### Data set on point defects in crystals that contain oxygen, with distance to the site's neighbours, change in volume per atom and gap between filled and empty levels

BEEF-vdW calculations in VASP gave the distance to the site's neighbours, change in volume per atom and gap between filled and empty levels listed here for 7 point defects in crystals that contain oxygen.

\begin{tabular}{lrrrrr}
\hline
crystal & crystal structure & defect & mean distance to neighbours (Å) & change in volume (\%) & gap between filled and empty levels (eV) \\
\hline
SrRu2O6 & P-31m & P-doped, cell of 27 atoms & 1.944 & 1.842 & 0.000 \\
GaInO3 & P6\_3/mmc & Ni-doped, cell of 40 atoms & 1.954 & -0.250 & 0.000 \\
LiTaO3 & R3c & 12.5\% Ga & 2.008 & -0.117 & 0.368 \\
WO3 & P4/nmm & 25\% Bi & 2.077 & 4.609 & 0.000 \\
ZnSiO3 & R-3 & B-doped, cell of 40 atoms & 2.077 & 0.048 & 0.000 \\
ZnO & wurtzite & Se-doped, cell of 36 atoms & 2.293 & 2.537 & 0.453 \\
MgO & rock salt & Se-doped, cell of 54 atoms & 2.321 & 2.715 & 0.881 \\
\hline
\end{tabular}

A tendency showed between gap between filled and empty levels and distance to the site's neighbours: the two mostly rose together. LiTaO3 with 12.5% Ga and WO3 with 25% Bi did not fit the tendency. LiTaO3 with 12.5% Ga had the larger gap between filled and empty levels, 0.368 eV against 0.000 eV, and still the smaller distance to the site's neighbours, 2.008 Å against 2.077 Å. The distance to the site's neighbours ranged from 1.944 Å for P-doped SrRu2O6 to 2.321 Å for Se-doped MgO.